**Computed minimum direct gap and ionisation energy for a set of films that contain germanium**

Using GPAW at the PW91 level, we have calculated the minimum direct gap and ionisation energy of 9 films that contain germanium. The results are collected in the table below. The crystal structures had previously been relaxed with PBE.

```json
[
  {"crystal": "SiGeO4(110)", "crystal structure": "C222_1", "film": "10.2 Å", "minimum direct gap (eV)": 4.05, "ionisation energy (eV)": 8.4},
  {"crystal": "Ga2Ge2O7(001)", "crystal structure": "C2/c", "film": "13.9 Å", "minimum direct gap (eV)": 2.74, "ionisation energy (eV)": 7.4},
  {"crystal": "K6Au6Ge3Se8S4(010)", "crystal structure": "–", "film": "10 Å, S at the surface", "minimum direct gap (eV)": 1.56, "ionisation energy (eV)": 5.1},
  {"crystal": "K2Au2GeSe4(010)", "crystal structure": "–", "film": "10 Å, Se at the surface", "minimum direct gap (eV)": 1.48, "ionisation energy (eV)": 5.0},
  {"crystal": "K6Au6Ge3Te4Se8(010)", "crystal structure": "–", "film": "10 Å, Te at the surface", "minimum direct gap (eV)": 1.33, "ionisation energy (eV)": 5.0},
  {"crystal": "Sc2GeTe2Se2(010)", "crystal structure": "Imm2", "film": "8.7 Å", "minimum direct gap (eV)": 0.77, "ionisation energy (eV)": 4.9},
  {"crystal": "Si3Ge4SnPbC(010)", "crystal structure": "Cm", "film": "3.9 Å", "minimum direct gap (eV)": 0.69, "ionisation energy (eV)": 4.8},
  {"crystal": "Si3Ge4C(11-20)", "crystal structure": "P3m1", "film": "7.6 Å", "minimum direct gap (eV)": 0.54, "ionisation energy (eV)": 4.7},
  {"crystal": "GeSn2Te2Se(010)", "crystal structure": "P2_1/m", "film": "6.5 Å", "minimum direct gap (eV)": 0.84, "ionisation energy (eV)": 4.6}
]
```

In broad terms, the minimum direct gap tends to be larger where the ionisation energy is higher. One exception is Si3Ge4SnPbC(010) relative to GeSn2Te2Se(010). The ionisation energy is 4.8 eV for Si3Ge4SnPbC(010) and 4.6 eV for GeSn2Te2Se(010), but the minimum direct gap of Si3Ge4SnPbC(010), 0.69 eV, is smaller than the 0.84 eV of GeSn2Te2Se(010).